The table below lists the longitudinal speed of sound and elastic constant C12 of 11 crystals with the cubic perovskite structure, calculated with LDA in SIESTA.

```
crystal  longitudinal speed of sound (km/s)  C12 (GPa)
RbMgF3                                6.092         52
BaSiO3                                7.810        156
SrGeO3                                7.701        110
KZnF3                                 6.179         61
SrGeS3                                5.362         36
NaTaO3                                7.442         78
CsCdCl3                               3.954         23
MgAgF3                                5.723         68
CaNbO3                                7.863         97
TiBiO3                                5.744        144
KCoF3                                 5.970         62
```

Crystals with a higher longitudinal speed of sound tend to have a higher elastic constant C12 as well, though not without exceptions. The rule does not hold for every pair. Although RbMgF3 has the higher longitudinal speed of sound (6.092 km/s, compared with 5.723 km/s for MgAgF3), its elastic constant C12 of 52 GPa is lower than the 68 GPa of MgAgF3. The tendency fails for KZnF3 and TiBiO3 as well. Although KZnF3 is the one with the higher longitudinal speed of sound, at 6.179 km/s versus 5.744 km/s, its elastic constant C12 of 61 GPa is lower than the 144 GPa of TiBiO3.